The table lists the shear modulus and density of 12 crystals of two elements. All values were calculated with PBEsol in GPAW.

| crystal | structure | shear modulus (GPa) | density (g/cm³) |
|---|---|---|---|
| Li3Ga | Fm-3m | 17.22 | 2.4 |
| CO2 | P4_12_12 | 139.72 | 3.2 |
| Si2Ge | I4_1/amd | 58.17 | 3.4 |
| LaMg3 | Fm-3m | 27.59 | 3.4 |
| LiGa | Fd-3m | 29.29 | 4.3 |
| MoO3 | P4/nmm | 72.64 | 4.3 |
| Rb3Bi | Fm-3m | 5.48 | 4.4 |
| LiIn | CsCl type | 21.65 | 5.4 |
| TiGe | rock salt | 28.49 | 5.9 |
| Li2Pt | P6/mmm | 32.33 | 8.6 |
| MoAs | I4_1md | 90.41 | 8.9 |
| ZnIr | CsCl type | 87.77 | 16.0 |

CO2 has the highest shear modulus in the table, at 139.72 GPa. Rb3Bi has the lowest, at 5.48 GPa. Knowing the density of a crystal in this table says little about its shear modulus. Split the table into the 4 crystals that contain lithium and the rest. The mean shear modulus is 25.12 GPa for the first group and 63.78 GPa for the second.